## Computed density of states near the Fermi level and minimum optical phonon frequency of selected elemental crystals

The table below lists the density of states near the Fermi level and minimum optical phonon frequency of 17 elemental crystals. All values were calculated with LDA in VASP.

```
crystal        DOS within 0.2 eV of the Fermi level (states/eV per atom)  min. optical phonon at Γ (cm⁻¹)
Os (hcp)                                                            0.58                           168.76
Ni (hcp)                                                            1.95                           145.98
Sc (hcp)                                                            1.87                           138.72
Cu (hcp)                                                            0.31                           113.49
P (Cmce)                                                            0.05                            89.19
Cu (P6_3/mmc)                                                       0.30                            83.47
Al (P6_3/mmc)                                                       0.40                            80.32
Ag (hcp)                                                            0.29                            75.29
Ge (Ia-3)                                                           0.19                            74.38
Ge (I4_1/amd)                                                       0.39                            73.40
Hf (hcp)                                                            0.82                            73.32
Zr (hcp)                                                            1.05                            54.41
Au (hcp)                                                            0.29                            42.12
Bi (I4_1/amd)                                                       0.53                            41.08
Pb (hcp)                                                            0.53                            27.49
La (hcp)                                                            1.73                            21.14
Nb (hcp)                                                            1.32                           -72.31
```

The density of states near the Fermi level is highest for Ni (1.95 states/eV per atom) and lowest for P (0.05 states/eV per atom). We see no clear trend connecting the minimum optical phonon frequency to the density of states near the Fermi level here.

A word on the phonon frequencies listed here: by convention a negative value stands for an imaginary frequency, and any such value shows that the structure is unstable in this form.